# Table: band gap and ionisation energy of films that contain oxygen

Listed below are the band gap and ionisation energy of 7 films that contain oxygen, as calculated with PBEsol+D3(BJ) in VASP 6.6.1. Before these calculations, all structures were relaxed with PBE.

```
crystal        crystal structure                    film  band gap (eV)  ionisation energy (eV)
SiO2(100)                      –  13 Å, O at the surface          4.518                   8.556
MgO(110)               rock salt                   9.0 Å          2.007                   4.724
Na6PbO5(100)                I4mm                  11.7 Å          0.182                   3.666
SrSnO3(001)                 Pnma                   8.7 Å          1.145                   5.898
AlInO3(010)                   Cc                  12.3 Å          2.035                   6.555
ZnSnO3(0001)                 R-3                  19.1 Å          1.516                   6.885
ZnCdO2(11-20)               P3m1                   3.4 Å          1.482                   5.934
```

The largest band gap in the table belongs to SiO2(100), with 4.518 eV, and the smallest to Na6PbO5(100), with 0.182 eV. On the whole, a larger band gap tends to come with a higher ionisation energy. MgO(110) and ZnCdO2(11-20) go against this tendency. With a band gap of 2.007 eV, MgO(110) is above ZnCdO2(11-20) (1.482 eV), while the ionisation energy of MgO(110), 4.724 eV, is lower than that of ZnCdO2(11-20), 5.934 eV.